**Calculated effective hole mass, effective electron mass and minimum direct gap of crystals that contain oxygen**

Calculations with PBE in Elk 10.4.9 were performed for 8 crystals that contain oxygen, and the resulting effective hole mass, effective electron mass and minimum direct gap are collected in the table below. The crystal structures had been relaxed with PBEsol before these calculations. It should be noted that the mean atomic mass is taken from the formula rather than from the calculations.

```
crystal                    hole mass (mₑ)  mean atomic mass (u)  electron mass (mₑ)  minimum direct gap (eV)
ZrSnO3 (cubic perovskite)             0.4                 51.59                 0.3                      1.8
ZrO2 (fluorite)                       0.7                 41.07                 0.8                      3.9
HfO2 (fluorite)                       0.7                 70.16                 0.8                      3.8
NaScO2 (R-3m)                         1.0                 24.99                 1.1                      4.8
La2SnPbO6 (R-3)                       1.8                 69.97                 1.0                      2.9
LiAlO2 (R-3m)                         1.8                 16.48                 0.5                      6.6
HfTiO4 (Cmmm)                         2.1                 48.39                 1.0                      2.3
La2LuYO6 (P3m1)                       3.7                 63.77                 1.6                      3.5
```

A larger effective electron mass tends to go with a larger effective hole mass in this table. This does not hold for ZrO2 and LiAlO2. The effective electron mass of ZrO2 is larger (0.8 mₑ against 0.5 mₑ), but its effective hole mass is smaller (0.7 mₑ against 1.8 mₑ). The largest effective electron mass in the table is found for La2LuYO6 (1.6 mₑ), the smallest for ZrSnO3 (0.3 mₑ).